Using VASP 6.6.1 with PBEsol, the density and volume per atom were calculated for 10 crystals of space group Cm. The table below shows what came out. Unlike the other columns, the mean atomic mass needs no calculation of this kind. We can work it out from the formula alone.

```
crystal	density (g/cm³)	volume per atom (Å³)	mean atomic mass (u)
Si4Ge2Pb3C5	6.672	16.697	67.09
Si3SnPbC3	6.062	15.278	55.77
ZnCd4Te5	5.827	32.861	115.30
Ga3In2Sb3As2	5.598	28.295	95.39
Sn4Te2SeS5	5.185	25.869	80.78
SiGe4C	4.887	18.723	55.10
MgVSbO6	4.633	11.669	32.56
Zn3CdS4	4.403	20.590	54.60
AlGa2P2N	4.007	16.741	40.40
Al3B3PN5	2.870	10.335	17.87
```

There is a tendency in the table: where the volume per atom is larger, the mean atomic mass is usually higher as well. It is a tendency, not a strict law, so some crystals may not follow it. One exception is given by Zn3CdS4 and Si4Ge2Pb3C5, with values of volume per atom of 20.590 Å³ and 16.697 Å³ and values of mean atomic mass of 54.60 u and 67.09 u. Here the crystal with the larger volume per atom, Zn3CdS4, has the lower mean atomic mass.